**Computed defect formation energy and maximum gap near the Fermi level of point defects in crystals that contain fluorine**

The defect formation energy and maximum gap near the Fermi level shown in the table for 14 point defects in crystals that contain fluorine are not measured but computed, using PBEsol as implemented in Quantum ESPRESSO.

| crystal | crystal structure | defect | defect formation energy (eV) | max. gap near the Fermi level (eV) |
|---|---|---|---|---|
| MnNi3F8 | P2/m | F vacancy (site 4 of 4), cell of 23 atoms | 4.32 | 0.40 |
| VF2 | rutile | H interstitial, +0.5% biaxial strain in the (001) plane, cell of 25 atoms | 0.84 | 0.42 |
| NiPtF6 | R-3 | Pt-on-Ni antisite, cell of 32 atoms | 3.57 | 0.58 |
| CrF3 | R-3c | Cr interstitial, cell of 33 atoms | 3.28 | 0.72 |
| Li2MnF6 | P4_2/mnm | F vacancy (site 2 of 2), cell of 35 atoms | 3.05 | 0.92 |
| Li2ZrF6 | P-31m | Cu interstitial, cell of 28 atoms | 4.98 | 1.76 |
| AlTlF4 | I4/mcm | F vacancy (2-fold site), cell of 23 atoms | 6.56 | 3.14 |
| ZnF2 | P4_2/mnm | O interstitial, cell of 25 atoms | 2.84 | 3.18 |
| CsBrF4 | Immm | Cs vacancy, cell of 23 atoms | 5.58 | 3.41 |
| CaHfO2F2 | R3m | F vacancy (7-fold site), cell of 23 atoms | 6.49 | 4.12 |
| KBe2BO3F2 | R32 | F vacancy, cell of 35 atoms | 6.70 | 4.68 |
| AlF3 | Cmcm | F vacancy (site 1 of 4), cell of 23 atoms | 6.82 | 4.89 |
| BaF2 | fluorite | Ba vacancy, cell of 23 atoms | 1.91 | 6.99 |
| CaF2 | Pnma | Ca vacancy, cell of 23 atoms | 1.54 | 7.76 |

Comparing the defect formation energy with the maximum gap near the Fermi level across the table, we find no consistent pattern connecting them. The maximum gap near the Fermi level ranges from 0.40 eV for the F vacancy in MnNi3F8 up to 7.76 eV for the Ca vacancy in CaF2, so these two crystals mark the smallest and the largest maximum gap near the Fermi level in the table.

All defects are taken to be neutral, and the energies are given for atoms exchanged with the pure elements.